Calculated with PET-OMAD-S in UPET, the bulk modulus and maximum zone-centre phonon frequency without LO shift of 13 crystals of space group Cmmm that contain sulfur are collected in the table below.

| crystal | bulk modulus (GPa) | max. phonon at Γ, no LO shift (cm⁻¹) |
|---|---|---|
| Mg2SnPbS4 | 63 | 271.05 |
| W2MoS9 | 74 | 454.14 |
| Mg2Cd2SeS3 | 74 | 287.71 |
| Sn4TeSeS2 | 51 | 173.51 |
| Mg4TeSeS2 | 66 | 355.25 |
| TaNbW2S8 | 129 | 512.52 |
| Cd4TeSeS2 | 67 | 195.86 |
| TiMoS4 | 103 | 433.87 |
| Cd2SnPbS4 | 64 | 250.44 |
| Ta3WS8 | 125 | 459.80 |
| Ta2MoS8 | 94 | 470.38 |
| HfWS4 | 112 | 449.35 |
| Ge3SnS4 | 66 | 240.88 |

Bulk modulus ranges from 51 GPa for Sn4TeSeS2 up to 129 GPa for TaNbW2S8. By and large, maximum zone-centre phonon frequency without LO shift increases along with bulk modulus across these crystals. One exception: Cd4TeSeS2 has the higher bulk modulus (67 GPa against 63 GPa for Mg2SnPbS4), yet its maximum zone-centre phonon frequency without LO shift (195.86 cm⁻¹) is lower than that of Mg2SnPbS4 (271.05 cm⁻¹).